Shear modulus, Debye temperature and volume per atom for crystals of space group Fm-3m

This table collects calculated shear modulus, Debye temperature and volume per atom for 7 crystals of space group Fm-3m, obtained with SevenNet-0 as implemented in SevenNet 0.13.0.

| crystal | shear modulus (GPa) | elastic Debye temperature (K) | volume per atom (Å³) |
|---|---|---|---|
| NbVAg2O6 | 55 | 431.74 | 12.070 |
| CaNb2O6 | 92 | 641.31 | 14.144 |
| La2VCuS6 | 20 | 251.55 | 19.622 |
| Ba2LiRuO6 | 39 | 361.82 | 13.573 |
| NaLaTi2O6 | 93 | 630.36 | 11.883 |
| Ca2TaAlO6 | 96 | 612.41 | 11.594 |
| BaSrTa2O6 | 75 | 419.97 | 13.819 |

For volume per atom, the extremes are La2VCuS6 with 19.622 Å³ and Ca2TaAlO6 with 11.594 Å³. On the whole, the volume per atom runs against the shear modulus, with a higher shear modulus usually accompanied by a smaller volume per atom. One case against the tendency: CaNb2O6, with a higher shear modulus than NbVAg2O6 (92 GPa against 55 GPa), has a volume per atom of 14.144 Å³, which is larger than the 12.070 Å³ of NbVAg2O6.